Calculated Debye temperature and c-axis product of resistivity and mean free path of crystals of space group P4/mmm

The Debye temperature and c-axis product of resistivity and mean free path of 10 crystals of space group P4/mmm have been calculated with r2SCAN, using the unnamed code. The results are collected in the following table.

```
crystal	elastic Debye temperature (K)	c-axis product of resistivity and mean free path (×10⁻¹⁶ Ω m²)
PtWMo2	378.4	5.46
Ti2CuRu	420.9	8.10
AlIr2W	438.9	14.45
NiIr3	436.4	5.58
Ta3GaRu2	313.2	36.19
ZrVC2	799.5	7.46
NbMo	375.9	9.23
TaNbW2	277.9	6.49
Ta3Nb	255.3	4.19
Ta3AlRu2	346.0	52.82
```

No clear relation between the Debye temperature and the c-axis product of resistivity and mean free path is seen in this table. For the 4 entries that contain tantalum, the mean Debye temperature comes to 298.1 K. The other entries give a mean of 475.0 K. The lowest Debye temperature was calculated for Ta3Nb and the highest for ZrVC2, with values of 255.3 K and 799.5 K respectively.